For 8 crystals that contain oxygen, the minimum optical phonon frequency and maximum zone-centre phonon frequency without LO shift were calculated with SevenNet-l3i5 in SevenNet and collected in the table below.

<table>
<tr><th>crystal</th><th>structure</th><th>min. optical phonon at Γ (cm⁻¹)</th><th>max. phonon at Γ, no LO shift (cm⁻¹)</th></tr>
<tr><td>ZnSn3O4</td><td>Pm-3m</td><td>-350.80</td><td>147.6</td></tr>
<tr><td>Li2BiSbO4</td><td>Pmma</td><td>-200.65</td><td>512.4</td></tr>
<tr><td>NbBiO4</td><td>P-4m2</td><td>-160.09</td><td>572.9</td></tr>
<tr><td>Li2Pd3SO8</td><td>R-3m</td><td>-203.42</td><td>644.3</td></tr>
<tr><td>TiMnCd2O6</td><td>P4/mmm</td><td>-160.51</td><td>668.3</td></tr>
<tr><td>BaAlAsO3F2</td><td>P-62c</td><td>-114.58</td><td>669.1</td></tr>
<tr><td>SnSiO4</td><td>I4_1md</td><td>-181.84</td><td>839.4</td></tr>
<tr><td>ScAl3O6</td><td>Pm</td><td>-45.42</td><td>1094.9</td></tr>
</table>

- Of all entries, ScAl3O6 had the highest minimum optical phonon frequency, at -45.42 cm⁻¹, and ZnSn3O4 the lowest, at -350.80 cm⁻¹.
- A higher maximum zone-centre phonon frequency without LO shift tended to go with a higher minimum optical phonon frequency in this table.
- An example that did not follow was SnSiO4 against NbBiO4. The maximum zone-centre phonon frequency without LO shift was 839.4 cm⁻¹ for SnSiO4 and 572.9 cm⁻¹ for NbBiO4, yet the minimum optical phonon frequency of SnSiO4 (-181.84 cm⁻¹) was lower than that of NbBiO4 (-160.09 cm⁻¹).

A negative frequency in the phonon table stood for an imaginary one, which meant that the structure was not stable in this form.